### Point defects in crystals that contain nitrogen: maximum atomic spin moment and gap between filled and empty levels

This page collects calculated maximum atomic spin moment and gap between filled and empty levels for 17 point defects in crystals that contain nitrogen. The calculations used PBEsol as implemented in GPAW.

| crystal | crystal structure | defect | max. spin moment of an atom (μB) | gap between filled and empty levels (eV) |
|---|---|---|---|---|
| ZnN2O6 | Pa-3 | Al-doped, cell of 36 atoms | 0.044 | 0.000 |
| BN | – | Se-doped, sheet, cell of 32 atoms | 0.047 | 0.436 |
| AlN | wurtzite | 5.56% Zn | 0.081 | 0.000 |
| AlB3N4 | Amm2 | N vacancy (next to 4 B), cell of 47 atoms | 0.088 | 0.066 |
| AlBN2 | P3m1 | N vacancy (next to 1 B), −1% biaxial strain in the (0001) plane, cell of 35 atoms | 0.102 | 0.497 |
| B2PN | Cm | P vacancy (site 2 of 3), cell of 35 atoms | 0.114 | 0.000 |
| Sc3InN4 | Cmmm | N interstitial, cell of 33 atoms | 0.126 | 0.000 |
| NaNO3 | R-3c | Ge-doped, cell of 30 atoms | 0.129 | 0.000 |
| ScAl4InN6 | Cm | Pb-doped, cell of 36 atoms | 0.130 | 0.000 |
| Si2GeN4 | Pm | N vacancy (site 1 of 8), cell of 27 atoms | 0.158 | 0.000 |
| Si5GeN8 | I-4 | N vacancy (next to 1 Ge and 2 Si), cell of 27 atoms | 0.160 | 0.147 |
| Mg4Si3SnN8 | P-4 | Mg vacancy (site 3 of 3), cell of 31 atoms | 0.160 | 0.000 |
| Si2N2O | Cmc2_1 | N vacancy, cell of 29 atoms | 0.174 | 0.596 |
| Si3N4 | P31c | middle pair of C dopants, cell of 28 atoms | 0.230 | 0.218 |
| Si3Ge3N8 | Pm | Ge vacancy (site 1 of 3), cell of 27 atoms | 0.360 | 0.000 |
| Al5BN6 | R3 | Fe-doped, cell of 48 atoms | 3.571 | 0.962 |
| MnN2O6 | Pa-3 | Fe-doped, cell of 36 atoms | 4.375 | 0.060 |

The maximum atomic spin moment is largest for Fe-doped MnN2O6 and smallest for Al-doped ZnN2O6, with values of 4.375 μB and 0.044 μB. In this set, the gap between filled and empty levels does not follow the maximum atomic spin moment in any clear way.